## Table of density and volume per atom for crystals that contain copper

The density and volume per atom of 15 crystals that contain copper are given in the table. All of them were obtained from calculations with SevenNet-0 in SevenNet.

```
crystal,density (g/cm³),volume per atom (Å³)
Zn4Cu4AsP3 (P-43m),6.050,15.633
InCuSnO4 (Imma),6.429,13.322
GaCu3N (Pm-3m),7.508,12.136
Mn3Cu3Sb2As (P3m1),6.850,18.152
Al5CoNi2CuIr (Pm),7.414,12.699
TaCu3S4 (P-43m),4.894,21.201
Cu5Au3Sb8 (P-3m1),9.188,21.267
Cu5Sn (R32),8.857,13.637
NiCu (CsCl type),8.951,11.339
Fe2Co3Cu3 (P4mm),8.711,11.417
CoCu2Sn (Cmcm),9.112,13.883
Al2NiCu (P3m1),5.405,13.533
Al8Co3Ni2Cu3 (Pmm2),5.852,12.427
GaCuO2 (R3m),5.579,12.297
CdCu2SnTe4 (I-42m),5.806,31.052
```

The density does not follow the volume per atom in any obvious way in this set. Density is the mean atomic mass divided by the volume per atom. With mass in u and volume in Å³, multiply by 1.6605 to get g/cm³. Although GaCu3N and GaCuO2 hardly differ in volume per atom (12.136 Å³, 12.297 Å³), they differ clearly in density (7.508 g/cm³, 5.579 g/cm³).